# Band gap and effective electron mass of crystals of space group P4/mmm

Below are the band gap and effective electron mass of 9 crystals of space group P4/mmm, all calculated in SIESTA at the RPBE level. Structures: relaxed with PBE before these calculations.

\begin{tabular}{lrr}
\hline
crystal & band gap (eV) & electron mass (mₑ) \\
\hline
CsSnICl2 & 0.5 & 0.10 \\
Ba2TiSnO6 & 2.0 & 0.38 \\
Sr3Hf2SnO9 & 2.7 & 0.42 \\
Ba2SrHf3O9 & 3.6 & 0.48 \\
CsLaNb2O7 & 1.5 & 0.51 \\
Ba2ZrTiO6 & 2.2 & 0.63 \\
LaYSc2O6 & 2.6 & 0.66 \\
La2ScAlO6 & 3.0 & 0.69 \\
La2LuAlO6 & 1.4 & 0.71 \\
\hline
\end{tabular}

The band gap ranges from 0.5 eV for CsSnICl2 to 3.6 eV for Ba2SrHf3O9. No clear link between band gap and effective electron mass appears in these values.